For 15 crystals that contain carbon we calculated the density and mean nearest-neighbour distance with r2SCAN+rVV10+SOC in the unnamed code, and the table collects the results. We didn't compute the mean atomic mass. It is set by the formula of each crystal.

| crystal | mean atomic mass (u) | density (g/cm³) | mean nearest-neighbour distance (Å) |
|---|---|---|---|
| CCl4 (C2/c) | 30.76 | 2.112 | 1.773 |
| PbH9C3Cl (P2_1/m) | 20.55 | 2.967 | 1.280 |
| H2C6S2I2O (P-1) | 31.38 | 3.138 | 1.427 |
| TiSi4C5 (R3m) | 22.03 | 3.377 | 1.900 |
| CBr4 (C2/c) | 66.33 | 3.807 | 1.946 |
| TiSi8SnC10 (R3m) | 25.57 | 3.824 | 1.898 |
| Ti6BC3 (Amm2) | 33.40 | 5.121 | 2.155 |
| MoSiC2 (P6_3mc) | 37.01 | 5.313 | 1.926 |
| Ti4CN3 (I4/mmm) | 30.69 | 5.317 | 2.104 |
| Si2Sn3C3 (P3m1) | 56.04 | 5.447 | 2.097 |
| ZrC (NiAs type) | 51.62 | 6.609 | 2.350 |
| Zr3C2N (I4/mmm) | 51.95 | 6.809 | 2.321 |
| WSiC2 (P6_3mc) | 58.99 | 8.470 | 1.927 |
| Hf3C2N (I4/mmm) | 95.58 | 13.127 | 2.284 |
| Hf4CN3 (I4/mmm) | 96.00 | 13.601 | 2.253 |

In general, a higher density comes with a larger mean nearest-neighbour distance in this table, with some exceptions. One pair that breaks the pattern is WSiC2 and Ti6BC3. The density of WSiC2 is 8.470 g/cm³ and that of Ti6BC3 is 5.121 g/cm³, yet the mean nearest-neighbour distance of WSiC2, 1.927 Å, is smaller than the 2.155 Å of Ti6BC3.